The maximum zone-centre phonon frequency without LO shift, density of states near the Fermi level, volume per atom and minimum optical phonon frequency of crystals that contain platinum

The table below lists the maximum zone-centre phonon frequency without LO shift, density of states near the Fermi level, volume per atom and minimum optical phonon frequency of 9 crystals that contain platinum, all calculated with AM05 in VASP.

| crystal | structure | max. phonon at Γ, no LO shift (cm⁻¹) | DOS within 0.2 eV of the Fermi level (states/eV per atom) | volume per atom (Å³) | min. optical phonon at Γ (cm⁻¹) |
|---|---|---|---|---|---|
| Co3Pt | Cu3Au type | 224.48 | 1.2 | 11.6 | 124.1 |
| Ga2NiPt | P4/mmm | 227.25 | 0.5 | 13.2 | 74.3 |
| TiAlCuPt | F-43m | 290.87 | 0.4 | 14.1 | 100.0 |
| Ga2PdPt | P4/mmm | 201.22 | 0.3 | 14.5 | 58.3 |
| PtMo | Pmma | 229.33 | 0.7 | 14.8 | 98.8 |
| PtAs | NiAs type | 194.81 | 0.5 | 17.5 | 47.1 |
| MnPtSb | half-Heusler | 180.76 | 0.3 | 19.2 | 169.3 |
| PtReSb | half-Heusler | 159.91 | 1.5 | 19.3 | 106.6 |
| MgPtSb | half-Heusler | 242.19 | 0.4 | 20.5 | 137.0 |

Between the density of states near the Fermi level and the maximum zone-centre phonon frequency without LO shift no clear relation can be seen in this table.